# Results for films with (010) faces that contain selenium: surface energy, electron affinity and mean nearest-neighbour distance

Calculations with r2SCAN in VASP 6.6.1 provided the surface energy, electron affinity and mean nearest-neighbour distance of the 6 films with (010) faces that contain selenium collected in the following table.

| crystal | crystal structure | film | surface energy (J/m²) | electron affinity (eV) | mean nearest-neighbour distance (Å) |
|---|---|---|---|---|---|
| Pb3TeSe2(010) | C2/c | 13.2 Å | 0.3 | 3.9 | 2.9253 |
| ZrHfSe4(010) | P2_1/m | 4.0 Å | 0.3 | 4.4 | 2.5331 |
| Ge2TeSe(010) | Cm | 6.1 Å | 0.4 | 4.3 | 2.5382 |
| Cd5Se2S3(010) | Cm | 8.4 Å | 0.4 | 4.2 | 2.5180 |
| Mg3SnPb2Se6(010) | C2/m | 18.5 Å | 0.5 | 3.4 | 2.7435 |
| Rb2Pd3Se4(010) | Fddd | 5.7 Å | 0.7 | 3.5 | 2.5883 |

The values of the mean nearest-neighbour distance span the interval between 2.5180 Å, found for Cd5Se2S3(010), and 2.9253 Å, found for Pb3TeSe2(010). Crystals with a larger mean nearest-neighbour distance generally have a smaller electron affinity, although the relation is not strict. Pb3TeSe2(010) and Mg3SnPb2Se6(010) do not follow the tendency. The mean nearest-neighbour distance is 2.9253 Å for Pb3TeSe2(010) and 2.7435 Å for Mg3SnPb2Se6(010), so larger for Pb3TeSe2(010), while the electron affinity of Pb3TeSe2(010) (3.9 eV) is larger than that of Mg3SnPb2Se6(010) (3.4 eV).